**Computed maximum atomic spin moment, band gap on the k-point mesh and formation energy of crystals that contain rubidium**

Below are maximum atomic spin moment, band gap on the k-point mesh and formation energy of 7 crystals that contain rubidium, calculated with PBE+U using VASP. A gap below 0.1 eV counts as zero.

\begin{tabular}{lrrrr}
\hline
crystal & structure & max. spin moment of an atom (μB) & gap on the k-point mesh (eV) & formation energy (eV/atom) \\
\hline
RbGd2Si4 & Ima2 & 7.0 & 0.00 & -0.189 \\
RbFe4O5F & C2/m & 4.2 & 0.00 & -1.496 \\
Rb2Fe3Ge5O14 & P-1 & 3.7 & 1.34 & -1.997 \\
Rb6FeNiO5 & Cm & 3.6 & 1.59 & -1.336 \\
Rb2Gd2Ti3O10 & I4/mmm & 6.8 & 1.82 & -3.325 \\
Rb2LiVO4 & Cmc2\_1 & 0.0 & 3.98 & -2.380 \\
Rb5GdMo4O16 & P2/m & 6.8 & 4.09 & -2.413 \\
\hline
\end{tabular}

The mean band gap on the k-point mesh is 0.98 eV among the 3 crystals that contain iron and 2.47 eV among the others. Crystals with a higher formation energy mostly have a smaller band gap on the k-point mesh. Rb6FeNiO5 and RbFe4O5F go against this: Rb6FeNiO5 has the higher formation energy of the two (-1.336 eV/atom against -1.496 eV/atom), yet its band gap on the k-point mesh is larger, 1.59 eV against 0.00 eV.